### Crystals of 5 elements and their formation energy, bulk modulus and mean nearest-neighbour distance

The formation energy, bulk modulus and mean nearest-neighbour distance given below for 9 crystals of 5 elements were obtained from SevenNet-0 calculations performed with SevenNet 0.13.0. Unlike the other columns, the mean atomic mass is obtained from the formula alone and not from the calculations. Calculations of this kind do not show whether all of these crystals can be made, and some of them exist only on paper.

```
crystal	structure	mean atomic mass (u)	formation energy (eV/atom)	bulk modulus (GPa)	mean nearest-neighbour distance (Å)
KEuHfNbO6	P4_2/mmc	55.84	-2.9217	166.21	2.200
NaLiAl2Si4O12	C2	19.41	-2.7942	120.08	1.711
BaSrPb2HF7	Amm2	64.45	-2.7398	53.50	2.488
LiAlSiGeO6	C2	23.06	-2.4654	118.02	1.736
NaLiMgGeO4	C2/m	23.86	-2.0504	98.31	2.011
Mg2ZnCd3Se2S4	P3m1	61.45	-0.8799	50.66	2.504
Ni3Pd2PtIr2Si4	Pm	90.06	-0.6115	184.99	2.330
LaMnCrIr2As12	P-1	89.96	-0.4713	117.12	2.475
Ba2Ca2LiMg3Zn4	Pm	58.02	-0.1528	24.86	3.058
```

The values of bulk modulus span the interval between 24.86 GPa, for Ba2Ca2LiMg3Zn4, and 184.99 GPa, for Ni3Pd2PtIr2Si4. Crystals with a higher bulk modulus generally have a smaller mean nearest-neighbour distance, although the trend is not without exceptions. A comparison of Ni3Pd2PtIr2Si4 and LiAlSiGeO6 runs against this tendency. Ni3Pd2PtIr2Si4 has the higher bulk modulus of the two (184.99 GPa against 118.02 GPa), while its mean nearest-neighbour distance (2.330 Å) is larger than that of LiAlSiGeO6 (1.736 Å). LiAlSiGeO6 and LaMnCrIr2As12 have almost the same bulk modulus (118.02 GPa and 117.12 GPa) but clearly different values of mean nearest-neighbour distance (1.736 Å and 2.475 Å).